On the density of states near the Fermi level and work function of films that contain hafnium

Using SIESTA 5.4.2 with LDA, the density of states near the Fermi level and work function were computed for 17 films that contain hafnium. The table below summarises the results. Relaxation of the crystal structures had been carried out beforehand with PBE.

| crystal | crystal structure | film | DOS within 0.2 eV of the Fermi level (states/eV per atom) | work function (eV) |
|---|---|---|---|---|
| Zr2HfCN2(110) | I4mm | 6.9 Å | 0.226 | 2.9 |
| Hf2TiCN2(010) | Imm2 | 6.8 Å | 0.276 | 3.0 |
| ZrHfTiN3(010) | Imm2 | 6.7 Å | 0.353 | 2.7 |
| ZrHfN2(110) | P4/mmm | 9.1 Å | 0.377 | 2.3 |
| ZrHfWN3(010) | Imm2 | 8.9 Å | 0.378 | 2.8 |
| HfNb2N3(10-10) | – | 8 Å, Hf at the surface | 0.411 | 3.4 |
| HfTiN2(001) | Pmmn | 10.5 Å | 0.417 | 3.3 |
| ZrHf3N4(11-20) | R-3m | 6.4 Å | 0.462 | 3.2 |
| HfP(001) | rock salt | 13.1 Å | 0.483 | 4.0 |
| Hf4CN(010) | Cmmm | 15.2 Å | 0.643 | 3.0 |
| HfWMoSi2Ge(100) | – | 8 Å, Hf at the surface | 0.649 | 3.1 |
| Hf3CoPd2Ge3(010) | Amm2 | 5.9 Å | 0.755 | 3.7 |
| Hf2AlNi2(100) | P4/mbm | 10.5 Å | 0.818 | 3.5 |
| ZrHf(11-20) | WC type | 16.1 Å | 0.953 | 2.8 |
| HfCoNiSi2(100) | I-4m2 | 5.6 Å | 0.966 | 4.6 |
| HfTiSi2(010) | Pmc2_1 | 5.1 Å | 1.134 | 4.1 |
| HfTi3(110) | P4/mmm | 10.6 Å | 1.922 | 3.5 |

The work function ranged from 2.3 eV for ZrHfN2(110) to 4.6 eV for HfCoNiSi2(100). Crystals with a higher density of states near the Fermi level tended to have a larger work function as well. Compared with HfNb2N3(10-10), ZrHf(11-20) had a higher density of states near the Fermi level, 0.953 states/eV per atom against 0.411 states/eV per atom, and yet a smaller work function, 2.8 eV against 3.4 eV, contrary to the tendency. The work function of ZrHf(11-20) was 2.8 eV and that of HfCoNiSi2(100) was 4.6 eV, a clear difference, while their density of states near the Fermi level was nearly equal at 0.953 states/eV per atom and 0.966 states/eV per atom. Averaged over the 3 crystals that contain silicon, the work function was 3.9 eV, and over the remaining ones 3.1 eV.